For 8 point defects in crystals that contain boron, the distance to the site's neighbours and maximum gap near the Fermi level were computed at the PBEsol level in GPAW and are listed here.

| crystal | crystal structure | defect | mean distance to neighbours (Å) | max. gap near the Fermi level (eV) |
|---|---|---|---|---|
| GePbB2O6 | R-3 | Zn-doped, cell of 40 atoms | 1.9298 | 3.237 |
| GaBAs2 | R3m | Si-doped, cell of 28 atoms | 2.3388 | 0.296 |
| CuBS2 | I-42d | 25% Si, +0.5% biaxial strain in the (001) plane | 2.1892 | 1.554 |
| BP | Imm2 | Ge-doped, −1.2% biaxial strain in the (110) plane, cell of 32 atoms | 2.0418 | 0.713 |
| AlBO3 | R-3c | Ni-doped, cell of 40 atoms | 1.9612 | 3.847 |
| AlBAs2 | I2_12_12_1 | Se-doped, cell of 32 atoms | 2.2316 | 0.631 |
| B6As | R-3m | Se-doped, cell of 28 atoms | 1.9947 | 1.923 |
| AlB2AsP2 | Imm2 | Si-doped, cell of 30 atoms | 2.2955 | 0.217 |

The largest distance to the site's neighbours in the table was found for Si-doped GaBAs2, at 2.3388 Å. The smallest distance to the site's neighbours was that of Zn-doped GePbB2O6, at 1.9298 Å. Crystals with a larger distance to the site's neighbours mostly had a smaller maximum gap near the Fermi level, though not in every case. Si-doped GaBAs2 and Si-doped AlB2AsP2 went against the tendency. The distance to the site's neighbours was larger for Si-doped GaBAs2 (2.3388 Å) than for Si-doped AlB2AsP2 (2.2955 Å), while the maximum gap near the Fermi level of Si-doped GaBAs2 (0.296 eV) was larger than that of Si-doped AlB2AsP2 (0.217 eV). The 4 crystals that contain arsenic had a mean distance to the site's neighbours of 2.2151 Å, the others one of 2.0305 Å.